Young's modulus and bulk modulus for crystals of space group C2/m that contain cobalt

Below are the Young's modulus and bulk modulus of 12 crystals of space group C2/m that contain cobalt. All values were calculated at the MACE-MPA-0 level with MACE.

<table>
<tr><th>crystal</th><th>Young's modulus (GPa)</th><th>bulk modulus (GPa)</th></tr>
<tr><td>Co3Ni3Pt2</td><td>281</td><td>220.08</td></tr>
<tr><td>Fe7Co</td><td>259</td><td>213.81</td></tr>
<tr><td>Co3Ni2Si10</td><td>182</td><td>190.54</td></tr>
<tr><td>Co2Rh</td><td>280</td><td>211.85</td></tr>
<tr><td>Co8BC3</td><td>158</td><td>187.47</td></tr>
<tr><td>MnCo2Ni3</td><td>253</td><td>177.92</td></tr>
<tr><td>Co3Pd2Si10</td><td>137</td><td>173.24</td></tr>
<tr><td>Co3Pt2Si10</td><td>128</td><td>169.82</td></tr>
<tr><td>NbCo4Mo</td><td>177</td><td>195.12</td></tr>
<tr><td>CoCu5</td><td>144</td><td>137.80</td></tr>
<tr><td>Co2NiPt</td><td>264</td><td>216.00</td></tr>
<tr><td>Mn3CoTe4</td><td>60</td><td>39.64</td></tr>
</table>

The Young's modulus and the bulk modulus broadly rise together. Crystals with a higher Young's modulus mostly also have a higher bulk modulus. Compare MnCo2Ni3 with NbCo4Mo. The Young's modulus is 253 GPa for MnCo2Ni3 and 177 GPa for NbCo4Mo, so it is higher for MnCo2Ni3, yet the bulk modulus of MnCo2Ni3, 177.92 GPa, is lower than the 195.12 GPa of NbCo4Mo. For Co3Ni2Si10 190.54 GPa, Co3Pd2Si10 173.24 GPa, Co3Pt2Si10 169.82 GPa, with one element exchanged down the periodic table, the bulk modulus decreases monotonically. The bulk modulus ranges from 39.64 GPa for Mn3CoTe4 to 220.08 GPa for Co3Ni3Pt2.